## Calculated formation energy, electron mean free path at 300 K, lattice parameter c and longitudinal speed of sound for crystals of space group P4/nmm that contain carbon

This table covers 7 crystals of space group P4/nmm that contain carbon. Their formation energy, electron mean free path at 300 K, lattice parameter c and longitudinal speed of sound come from PBEsol calculations run in the unnamed plane-wave code.

```
crystal	formation energy (eV/atom)	electron mean free path at 300 K (nm)	c (Å)	longitudinal speed of sound (km/s)
NbWC	-0.40	4.14	7.620	6.4
LaRuC	-0.05	2.01	8.197	3.8
HfTiC2	-0.91	17.56	8.891	7.3
TaNbC2	-0.66	4.23	8.896	7.4
ZrTiC2	-0.85	16.88	8.954	8.9
HfNbC2	-0.82	4.10	9.032	7.3
ZrNbC2	-0.77	3.79	9.092	8.6
```

The formation energy ranges from -0.91 eV/atom for HfTiC2 to -0.05 eV/atom for LaRuC. Where the electron mean free path at 300 K is longer, the formation energy is usually lower. The tendency fails for NbWC and ZrNbC2. Although NbWC has the longer electron mean free path at 300 K, 4.14 nm against 3.79 nm, its formation energy of -0.40 eV/atom is higher than the -0.77 eV/atom of ZrNbC2. The comparison of TaNbC2 with HfNbC2 gives one more exception. Although TaNbC2 has the longer electron mean free path at 300 K (4.23 nm against 4.10 nm), its formation energy is higher than that of HfNbC2 (-0.66 eV/atom against -0.82 eV/atom). For NbWC, the electron mean free path at 300 K is 4.14 nm and the formation energy -0.40 eV/atom. For HfNbC2, these are 4.10 nm and -0.82 eV/atom, close in the first but not in the second.